Here are 10 crystals of four elements with their densities of states near the Fermi level. The values were calculated with LDA+U, using GPAW. Before these calculations, the structures were relaxed with rev-vdW-DF2, which is a different method from the one used for the values here. Unlike the other columns, the mean atomic mass is simply worked out from the formula and is not a computed result.

```
crystal              DOS within 0.2 eV of the Fermi level (states/eV per atom)  mean atomic mass (u)
Ti2TeCl2O (Pmm2)                                                          0.57                  51.7
CdCu2PbO4 (P4mm)                                                          0.30                  63.8
TiCuPbO4 (I4mm)                                                           0.11                  54.7
HfCu2SnO4 (Cm)                                                            0.10                  61.0
Mg2CuCl2O2 (I4/mmm)                                                       0.12                  30.7
Ni2SI2O (Pmm2)                                                            0.56                  69.9
Cu2GeSnO4 (Cm)                                                            0.31                  47.8
Ga2SeSO (P-6m2)                                                           0.15                  53.3
Ni2SBr2O (Pmm2)                                                           0.35                  54.2
CuPb2Cl2O2 (I4/mmm)                                                       0.13                  83.0
```

- Of the crystals in the table, Ti2TeCl2O has the highest density of states near the Fermi level (0.57 states/eV per atom) and HfCu2SnO4 the lowest density of states near the Fermi level (0.10 states/eV per atom).
- If you sort the crystals by mean atomic mass, the density of states near the Fermi level jumps around without any clear trend.
- Although TiCuPbO4 and Ni2SBr2O hardly differ in mean atomic mass (54.7 u, 54.2 u), they differ clearly in density of states near the Fermi level (0.11 states/eV per atom, 0.35 states/eV per atom).